Calculated birefringence and effective hole mass for crystals that contain lanthanum

Here we report the birefringence and effective hole mass for 10 crystals that contain lanthanum, all calculated with PBE using VASP.

| crystal | structure | birefringence, extraordinary less ordinary index | hole mass (mₑ) |
|---|---|---|---|
| LaScAlBiO6 | R3 | -0.2991 | 3.2 |
| La2TiPbO6 | R-3 | -0.0912 | 0.9 |
| LaScAl2O6 | R32 | -0.0464 | 1.0 |
| LaLuO3 | P3m1 | -0.0426 | 5.1 |
| LaLuAl2O6 | R32 | -0.0386 | 0.9 |
| LaAlO3 | R-3c | -0.0208 | 1.7 |
| SrLaTlWO6 | F-43m | 0.0000 | 1.0 |
| La2SO2 | P-3m1 | 0.0151 | 1.7 |
| Na2LaLuO4 | I-4m2 | 0.0334 | 1.1 |
| LaAlO3 | I4/mcm | 0.0349 | 1.4 |

Across these crystals, the birefringence and the effective hole mass do not relate in any obvious pattern.